Computed change in volume per atom and distance to the site's neighbours of point defects in crystals that contain indium

The following table holds the change in volume per atom and distance to the site's neighbours of 11 point defects in crystals that contain indium. All values come from calculations with SevenNet-0 in SevenNet.

```
crystal      crystal structure                      defect  change in volume (%)  mean distance to neighbours (Å)
GaInHgTe4                  I-4  Si-doped, cell of 35 atoms                −1.843                            2.606
InHg                      R-3m                    6.25% Zn                −0.841                            2.903
Ga2InP3                   P3m1  Si-doped, cell of 24 atoms                −0.570                            2.334
GaIn5N6                   Pmm2   O-doped, cell of 24 atoms                −0.244                            2.234
Nb2InC                P6_3/mmc                    12.5% Cd                 0.103                            3.143
Ga3In3As4P2                 Pm   S-doped, cell of 24 atoms                 0.209                            2.568
Al2InN3                 Cmc2_1   C-doped, cell of 36 atoms                 0.951                            1.960
InP                   wurtzite  Na-doped, cell of 36 atoms                 1.175                            2.704
InAs               zinc blende  Pb-doped, cell of 32 atoms                 1.472                            2.833
Y2ScInN4                    Cm                    12.5% Ba                 2.527                            2.623
AlIn5N6                   P3m1   S-doped, cell of 36 atoms                 2.771                            2.531
```

Among the crystals, S-doped AlIn5N6 reaches the largest change in volume per atom with 2.771 %, while Si-doped GaInHgTe4 shows the smallest change in volume per atom with −1.843 %. For these crystals, knowing the change in volume per atom tells us little about the distance to the site's neighbours. The 4 crystals that contain gallium have a mean change in volume per atom of −0.612 %, and the others have one of 1.165 %.